**Elastic constant C33 and volume per atom calculated for crystals of space group I4/mmm**

Calculated values of the elastic constant C33 and volume per atom are reported for 8 crystals of space group I4/mmm. All calculations were performed with UPET 0.3.1 at the PET-OMAD-S level.

```
crystal   C33 (GPa)  volume per atom (Å³)
ScZr2C3         424                12.626
W2Ge3           348                14.974
Pt2Ge           212                16.407
Ba2SnO4         193                16.280
Hf2Au           158                19.844
ZnSn4Te5        115                29.331
Ca2Bi            86                32.006
Nb2S5            51                33.711
```

With 424 GPa, the elastic constant C33 of ScZr2C3 is the highest in the set. The lowest elastic constant C33, 51 GPa, is calculated for Nb2S5. As a general tendency, crystals whose volume per atom is larger have a lower elastic constant C33. One counterexample is found in Pt2Ge, whose volume per atom is larger than that of Ba2SnO4 (16.407 Å³ against 16.280 Å³) while its elastic constant C33 is higher (212 GPa against 193 GPa).